The effective electron mass and minimum direct gap of 11 crystals that contain gallium follow. They were calculated with VASP 6.6.1, using r2SCAN+D3(BJ). A relaxation with PBEsol preceded these calculations.

<table>
<tr><th>crystal</th><th>electron mass (mₑ)</th><th>minimum direct gap (eV)</th></tr>
<tr><td>GaIn3Cu4O8 (P2/m)</td><td>0.48</td><td>0.776</td></tr>
<tr><td>Ga2O3 (R-3c)</td><td>0.25</td><td>3.684</td></tr>
<tr><td>AlGaInN3 (Imm2)</td><td>0.18</td><td>1.602</td></tr>
<tr><td>Al2GaSb2As (Imm2)</td><td>0.17</td><td>0.982</td></tr>
<tr><td>GaAlSb2 (Pmc2_1)</td><td>0.15</td><td>0.813</td></tr>
<tr><td>Ga2In3P5 (R3m)</td><td>0.11</td><td>1.028</td></tr>
<tr><td>Al2Ga2InAs5 (I-4m2)</td><td>0.09</td><td>1.115</td></tr>
<tr><td>Al2GaInSe6 (R3)</td><td>0.08</td><td>0.939</td></tr>
<tr><td>Ga5As4P (R3m)</td><td>0.08</td><td>1.150</td></tr>
<tr><td>AlGa4As5 (I-4)</td><td>0.07</td><td>1.290</td></tr>
<tr><td>AlGa4Sb5 (I-4)</td><td>0.04</td><td>0.774</td></tr>
</table>

Of all entries, GaIn3Cu4O8 has the largest effective electron mass: 0.48 mₑ. At the other end is AlGa4Sb5, with 0.04 mₑ. In this table the effective electron mass and the minimum direct gap show no clear relation. The mean effective electron mass is 0.11 mₑ for the 7 crystals that contain aluminium, and 0.23 mₑ for the rest.